### Results for crystals that contain oxygen: minimum optical phonon frequency and bulk modulus

The table below lists the minimum optical phonon frequency and bulk modulus of 14 crystals that contain oxygen, calculated with MACE-MPA-0 in MACE 0.3.16.

```
crystal                    min. optical phonon at Γ (cm⁻¹)  bulk modulus (GPa)
Hf3NbO8 (Pm-3m)                                       −229               263.6
LaYTi2O6 (Fm-3m)                                      −218               214.2
SrCaNb2O6 (Fm-3m)                                     −180               181.5
PbTiO3 (cubic perovskite)                             −176               176.1
ZrHfSiSnO8 (Pmmm)                                     −113               208.1
Si2TeO3 (C2)                                            57                33.5
CaPbSb4O12 (P-31m)                                      61                93.5
Sc2TiBiO6 (R3)                                          66               136.6
YInSeO (R3m)                                            73                50.9
In2Si3O9 (P6_3/mcm)                                     89               132.5
MgZn5O6 (P31m)                                          99               129.2
Hf2GeSnO8 (Cmm2)                                       105               190.8
TiZn2SiO6 (R3)                                         107               204.8
ZrNbSi2O8 (I-4)                                        175               219.7
```

The minimum optical phonon frequency ranges from −229 cm⁻¹ for Hf3NbO8 to 175 cm⁻¹ for ZrNbSi2O8. In this table there is no clear relation between the bulk modulus and the minimum optical phonon frequency. ZrHfSiSnO8 and TiZn2SiO6 have nearly the same bulk modulus (208.1 GPa and 204.8 GPa), but clearly different values of minimum optical phonon frequency: −113 cm⁻¹ and 107 cm⁻¹. Any negative entries in the phonon table should be read as imaginary frequencies. Where one appears, the structure is not stable in the form given. Calculations of this kind do not tell us whether all of these crystals can actually be made, and some of them exist only on paper.